### Calculated minimum optical phonon frequency, Fermi velocity and lattice parameter a of crystals with the Heusler structure that contain silver

For 9 crystals with the Heusler structure that contain silver, the table gives the minimum optical phonon frequency, Fermi velocity and lattice parameter a. These are calculated values, obtained with r2SCAN in the unnamed code.

| crystal | min. optical phonon at Γ (cm⁻¹) | mean Fermi velocity (×10⁵ m/s) | a (Å) |
|---|---|---|---|
| ZnCu2Ag | 143.4 | 12.899 | 5.9984 |
| Al2CoAg | 133.3 | 5.383 | 6.0138 |
| Ni2AgSn | 145.2 | 6.665 | 6.1216 |
| Al2CuAg | 99.7 | 8.804 | 6.1697 |
| Zn2AgAu | 96.6 | 14.895 | 6.2826 |
| Mg2AgAu | 78.0 | 13.311 | 6.5590 |
| Mg2ZnAg | 91.2 | 13.265 | 6.5665 |
| ZnCd2Ag | 93.3 | 16.051 | 6.6340 |
| ZnIn2Ag | 61.1 | 14.454 | 6.9468 |

On the whole, the minimum optical phonon frequency is lower where the lattice parameter a is larger, although this is a tendency and not a strict rule. ZnCd2Ag and Mg2AgAu go against the tendency. Although the lattice parameter a of ZnCd2Ag is larger (6.6340 Å versus 6.5590 Å), its minimum optical phonon frequency is higher than that of Mg2AgAu (93.3 cm⁻¹ versus 78.0 cm⁻¹). The lattice parameter a ranges from 5.9984 Å for ZnCu2Ag up to 6.9468 Å for ZnIn2Ag.